## Calculated maximum atomic spin moment and surface energy of films that contain oxygen

In the table that follows, each of 7 films that contain oxygen is listed with its maximum atomic spin moment and surface energy, as calculated in FLEUR with PBEsol.

```
crystal       crystal structure    film  max. spin moment of an atom (μB)  surface energy (J/m²)
TiOF(0001)                 R-3m  17.3 Å                              0.83                   0.24
CoO(001)              rock salt  10.4 Å                              2.54                   0.64
MnO(001)              rock salt  10.8 Å                              4.20                   0.65
Ce2O3(0001)               P-3m1  11.9 Å                              0.87                   0.81
GdNbO4(001)              I4_1/a  11.0 Å                              6.88                   0.86
Gd2O3(0001)               P-3m1  17.5 Å                              6.88                   0.86
KGdO2(11-20)               R-3m   7.0 Å                              6.86                   1.01
```

For the 3 crystals that contain gadolinium, the maximum atomic spin moment averages 6.87 μB, whereas the remaining crystals have a mean of 2.11 μB. As a rule, though not without exceptions, a larger maximum atomic spin moment goes together with a higher surface energy in this table. One exception is GdNbO4(001) compared with KGdO2(11-20). Its maximum atomic spin moment of 6.88 μB exceeds the 6.86 μB of KGdO2(11-20), while its surface energy of 0.86 J/m² is lower than the 1.01 J/m² of KGdO2(11-20).